**Computed values of density and volume per atom for crystals that contain gallium**

For 8 crystals that contain gallium, the density and volume per atom were calculated with r2SCAN+D4, using VASP, and the results are collected in the following table. The mean atomic mass is included for reference. It is fixed by the formula and does not come from the calculations.

\begin{tabular}{lrrrr}
\hline
crystal & structure & mean atomic mass (u) & density (g/cm³) & volume per atom (Å³) \\
\hline
GaSbTe2Se & R3m & 105 & 6.16 & 28.346 \\
GaInTeSe & Pm & 98 & 5.39 & 30.134 \\
GaSb & R-3m & 96 & 5.54 & 28.701 \\
AlGaIn2Te2Se2 & Pm & 92 & 5.06 & 30.361 \\
Ga4Sb3P & P-43m & 84 & 5.37 & 26.116 \\
Ga2PN & P-4m2 & 46 & 5.03 & 15.213 \\
GaB2PN2 & P3m1 & 25 & 4.42 & 9.403 \\
GaB3N4 & Imm2 & 20 & 3.14 & 10.449 \\
\hline
\end{tabular}

Crystals with a larger volume per atom are generally found to have a higher mean atomic mass as well, although the trend is not followed in every case. If AlGaIn2Te2Se2 is compared with GaSbTe2Se, the tendency is seen to be reversed. The volume per atom of AlGaIn2Te2Se2 (30.361 Å³) is larger than that of GaSbTe2Se (28.346 Å³), whereas its mean atomic mass (92 u) is lower than that of GaSbTe2Se (105 u). For the 3 crystals that contain nitrogen, the volume per atom averages 11.688 Å³. The remaining crystals average 28.732 Å³. The volume per atom ranges from 9.403 Å³ for GaB2PN2 to 30.361 Å³ for AlGaIn2Te2Se2.